# Table of volume per atom and Fermi velocity for crystals that contain titanium

For 12 crystals that contain titanium the calculated volume per atom and Fermi velocity are given below. The calculations used PBE and were run in GPAW. The mean atomic mass is not a calculated result. It follows directly from the formula.

| crystal | mean atomic mass (u) | volume per atom (Å³) | mean Fermi velocity (×10⁵ m/s) |
|---|---|---|---|
| TiMoCN (R3m) | 42.5 | 10.075 | 5.13 |
| TiNbCN (P3m1) | 41.7 | 10.794 | 2.39 |
| TiAlNiRu (P4mm) | 58.7 | 13.592 | 3.85 |
| TiMoH (Cm) | 48.3 | 11.515 | 3.41 |
| TiPd3 (Cu3Au type) | 91.8 | 15.114 | 2.40 |
| TiPdSi2 (P4/mmm) | 52.6 | 14.342 | 4.33 |
| Ti2SiGe (P4/mmm) | 49.1 | 15.261 | 3.78 |
| TiTaCo (P3m1) | 95.9 | 15.120 | 2.00 |
| Ti2RuRe (Heusler) | 95.8 | 14.890 | 4.51 |
| TiNbSiC (R3m) | 45.2 | 13.664 | 4.06 |
| TiAlNi2 (Heusler) | 48.1 | 12.821 | 3.05 |
| TiAlMo2 (P4/mmm) | 66.7 | 15.862 | 3.71 |

The largest volume per atom in the table belongs to TiAlMo2 (15.862 Å³), the smallest to TiMoCN (10.075 Å³). Crystals with a larger volume per atom tend to have a higher mean atomic mass as well, though not in every case. Compare Ti2SiGe and Ti2RuRe: volume per atom 15.261 Å³ and 14.890 Å³, mean atomic mass 49.1 u and 95.8 u. Here the crystal with the larger volume per atom has the lower mean atomic mass, against the trend. For the 3 entries that contain carbon, the mean volume per atom is 11.511 Å³. The remaining entries give 14.280 Å³.